The table lists the mean nearest-neighbour distance and band gap of 11 crystals that contain aluminium, calculated with RPBE in GPAW.

| crystal | structure | mean nearest-neighbour distance (Å) | band gap (eV) |
|---|---|---|---|
| NbAl5 | P6_322 | 2.828 | 0.000 |
| Al6CoAu | P-6m2 | 2.503 | 0.000 |
| YAl2 | cubic Laves | 2.965 | 0.000 |
| TaAl5 | P6_322 | 2.824 | 0.000 |
| VAl3 | I4/mmm | 2.687 | 0.000 |
| Ca3Hf3Al2C2 | P-4m2 | 2.518 | 0.000 |
| Al2InSb3 | I-4m2 | 2.750 | 0.524 |
| Al2InAs3 | P3m1 | 2.526 | 0.626 |
| AlInAsP | P3m1 | 2.477 | 1.026 |
| Al5GaAs6 | Pmm2 | 2.503 | 1.365 |
| LaLuAl2O6 | Fm-3m | 2.054 | 3.312 |

Crystals with a larger mean nearest-neighbour distance mostly have a smaller band gap. Al2InSb3 breaks this tendency: its mean nearest-neighbour distance is larger than that of Al6CoAu (2.750 Å against 2.503 Å), yet its band gap is larger (0.524 eV against 0.000 eV). The mean nearest-neighbour distance ranges from 2.054 Å for LaLuAl2O6 to 2.965 Å for YAl2. A near-equal mean nearest-neighbour distance (2.518 Å against 2.503 Å) does not give Ca3Hf3Al2C2 and Al5GaAs6 a similar band gap. It is 0.000 eV for Ca3Hf3Al2C2 and 1.365 eV for Al5GaAs6.